The table lists the Young's modulus and elastic constant C33 of 11 crystals of four elements, calculated with PET-OMat-S in UPET 0.3.1. No calculation is needed for the mean atomic mass, which is determined by the formula.

\begin{tabular}{lrrrr}
\hline
crystal & structure & Young's modulus (GPa) & C33 (GPa) & mean atomic mass (u) \\
\hline
Hf2AlAsTe2 & P-4m2 & 91.89 & 30.3 & 119 \\
Li2Cu2SnS4 & I-42m & 48.86 & 56.2 & 43 \\
Cd6Te3Se2S & P3m1 & 37.90 & 68.2 & 104 \\
CaLi3MnP3 & R-3 & 67.25 & 84.7 & 26 \\
Ga3In3Sb2P4 & P3m1 & 69.11 & 108.8 & 77 \\
MgHf2IN3 & P4/mmm & 152.27 & 141.9 & 79 \\
Cd3CoAgPt3 & P4mm & 101.59 & 149.6 & 136 \\
Co3MoSi3Ge & R3 & 206.58 & 275.7 & 54 \\
FeNiPtMo & P4mm & 261.60 & 308.7 & 101 \\
TiTaCrN3 & P-3m1 & 300.73 & 319.2 & 54 \\
Hf2SiSnO8 & I-4m2 & 84.00 & 415.0 & 53 \\
\hline
\end{tabular}

The elastic constant C33 is highest for Hf2SiSnO8, at 415.0 GPa, and lowest for Hf2AlAsTe2, at 30.3 GPa. As a rule, though not always, a higher Young's modulus comes with a higher elastic constant C33. The tendency does not hold for Hf2AlAsTe2 and CaLi3MnP3. Although Hf2AlAsTe2 has a higher Young's modulus (91.89 GPa, against 67.25 GPa for CaLi3MnP3), its elastic constant C33 of 30.3 GPa is lower than the 84.7 GPa of CaLi3MnP3. MgHf2IN3 and Hf2SiSnO8 also run against the trend: MgHf2IN3 has the higher Young's modulus (152.27 GPa against 84.00 GPa), yet its elastic constant C33 of 141.9 GPa is lower than that of Hf2SiSnO8 (415.0 GPa).